## The maximum zone-centre phonon frequency without LO shift, minimum optical phonon frequency and volume per atom of crystals of two elements

Calculations with PBEsol+D3 in SIESTA give the maximum zone-centre phonon frequency without LO shift, minimum optical phonon frequency and volume per atom of the 7 crystals of two elements listed below. Unlike the other columns, the mean atomic mass comes from the chemical formula, not from the calculations.

```
crystal           max. phonon at Γ, no LO shift (cm⁻¹)  min. optical phonon at Γ (cm⁻¹)  mean atomic mass (u)  volume per atom (Å³)
CdF2 (fluorite)                                    306                            222.9                  50.1                  13.0
ZnS (P6_3mc)                                       364                             47.1                  48.7                  19.1
BaF2 (fluorite)                                    249                            195.1                  58.4                  19.2
BaI2 (Pnma)                                        116                             27.2                 130.4                  40.1
CaF2 (fluorite)                                    328                            255.8                  26.0                  13.2
SrF2 (fluorite)                                    285                            226.5                  41.9                  15.9
SnS2 (CdI2 type)                                   339                            212.8                  60.9                  21.9
```

The highest minimum optical phonon frequency belongs to CaF2 (255.8 cm⁻¹), the lowest minimum optical phonon frequency to BaI2 (27.2 cm⁻¹). In general, the minimum optical phonon frequency is lower where the mean atomic mass is higher, though not in every case.

SnS2 and ZnS go against the tendency. With 60.9 u against 48.7 u, the mean atomic mass of SnS2 is higher, while its minimum optical phonon frequency, 212.8 cm⁻¹, is higher than that of ZnS, 47.1 cm⁻¹. In the series CaF2 255.8 cm⁻¹, SrF2 226.5 cm⁻¹, BaF2 195.1 cm⁻¹, only one element changes, moving down its group, and each step lowers the minimum optical phonon frequency.